**Minimum direct gap and formation energy of crystals of space group Cm**

For 6 crystals of space group Cm we calculated the minimum direct gap and formation energy with r2SCAN+rVV10, using VASP 6.6.1, and the results are collected in the following table.

| crystal | minimum direct gap (eV) | formation energy (eV/atom) |
|---|---|---|
| GeBiSbTe4 | 0.39 | -0.134 |
| W2Mo2Te5Se2S | 1.03 | -0.386 |
| Mg4Te3S | 2.41 | -1.154 |
| Ge7SnSe8 | 1.01 | -0.242 |
| AlSbP2 | 1.00 | -0.157 |
| AlInP2 | 1.96 | -0.531 |

Sorted by minimum direct gap, the crystals stand in exactly the reverse order of that by formation energy, without exception. The formation energy spans from -1.154 eV/atom for Mg4Te3S to -0.134 eV/atom for GeBiSbTe4.